For 9 point defects in crystals that contain germanium I ran LDA calculations in CP2K. The table gives the resulting density of states near the Fermi level, change in volume per atom and distance to the site's neighbours.

| crystal | crystal structure | defect | DOS within 0.4 eV of the Fermi level (states/eV per atom) | change in volume (%) | mean distance to neighbours (Å) |
|---|---|---|---|---|---|
| Ge5Sn3 | P-43m | 8.33% C | 0.075 | −4.922 | 2.0616 |
| Ge4SnC | P3m1 | In-doped, cell of 24 atoms | 0.161 | −0.512 | 2.5417 |
| Si3Ge3Sn2 | R3m | 8.33% Ga | 0.096 | −0.083 | 2.4833 |
| Si2GeSn | P3m1 | As-doped, cell of 32 atoms | 0.133 | 0.139 | 2.5469 |
| Mo5Ge3 | I4/mcm | 16.7% As | 0.672 | 0.145 | 2.6041 |
| Si2GeC | P-4m2 | 6.25% Al | 0.123 | 0.412 | 2.0687 |
| Si4GeSn3 | P-43m | As-doped, cell of 32 atoms | 0.168 | 0.466 | 2.4745 |
| Ti2SiGe | C2/m | 14.3% As | 0.622 | 1.349 | 2.8161 |
| Si3Ge2C | I-4m2 | 10% Sb | 0.151 | 1.655 | 2.4796 |

Where the density of states near the Fermi level is higher, the distance to the site's neighbours is mostly larger as well. As-doped Si4GeSn3 and As-doped Si2GeSn go against this. As-doped Si4GeSn3 has the higher density of states near the Fermi level (0.168 states/eV per atom against 0.133 states/eV per atom), yet its distance to the site's neighbours is smaller: 2.4745 Å against 2.5469 Å. Ti2SiGe with 14.3% As has the largest distance to the site's neighbours in the table, 2.8161 Å. Ge5Sn3 with 8.33% C has the smallest, 2.0616 Å.